Entries: 13 tellurium vacancies. Columns: outward shift of the neighbours, defect formation energy and maximum shift of a host atom, as calculated with SevenNet-l3i5+D3(BJ) in SevenNet.

```
crystal,crystal structure,defect,mean outward shift of neighbours (Å),defect formation energy (eV),max. shift of a host atom (Å)
Cd5Te4S,R3m,"Te vacancy (site 4 of 4), cell of 29 atoms",-0.60,2.27,1.11
Cd2PbTe2Se,Cm,"Te vacancy (site 4 of 4), cell of 35 atoms",-0.83,1.62,0.99
CdTe,wurtzite,"Te vacancy, cell of 35 atoms",-0.61,2.43,0.96
MgZn6Te2Se5,R3m,"Te vacancy (next to 4 Zn), cell of 41 atoms",-0.56,2.67,0.84
ScSb3Te4Se2,Pm,"Te vacancy (site 2 of 4), cell of 29 atoms",0.07,1.53,0.45
Al4TeSe2S,P3m1,"Te vacancy, cell of 31 atoms",-0.39,1.52,0.39
Ga2TeSe,P6_3mc,"Te vacancy, cell of 31 atoms",-0.37,1.98,0.39
Sb2Te2Se,Cm,"Te vacancy (site 1 of 4), cell of 29 atoms",-0.01,1.25,0.34
ScSnSbTe4,–,"Te vacancy (next to 3 Sb), sheet, cell of 27 atoms",-0.13,1.12,0.29
In4TeSe2S,P3m1,"Te vacancy, cell of 31 atoms",-0.23,1.48,0.24
LiSbTe2,P-3m1,"Te vacancy, cell of 35 atoms",-0.01,1.46,0.17
Bi2Te2Se,R-3m,"Te vacancy, cell of 34 atoms",0.05,1.49,0.14
Mo2TeSeS2,P3m1,"Te vacancy, cell of 23 atoms",0.03,1.23,0.04
```

Where the maximum shift of a host atom is larger, the outward shift of the neighbours is smaller in most cases. Not every pair follows this. For the Te vacancy in ScSb3Te4Se2 the maximum shift of a host atom is 0.45 Å, for the Te vacancy in In4TeSe2S it is 0.24 Å, yet the outward shift of the neighbours of the Te vacancy in ScSb3Te4Se2, at 0.07 Å, is larger than the -0.23 Å of the Te vacancy in In4TeSe2S. The 3 crystals that contain cadmium have a mean outward shift of the neighbours of -0.68 Å. The others average -0.15 Å. Of all entries, the Te vacancy in ScSb3Te4Se2 has the largest outward shift of the neighbours at 0.07 Å, while the Te vacancy in Cd2PbTe2Se has the smallest at -0.83 Å. For each defect: neutral charge, atoms added or removed via the pure elements.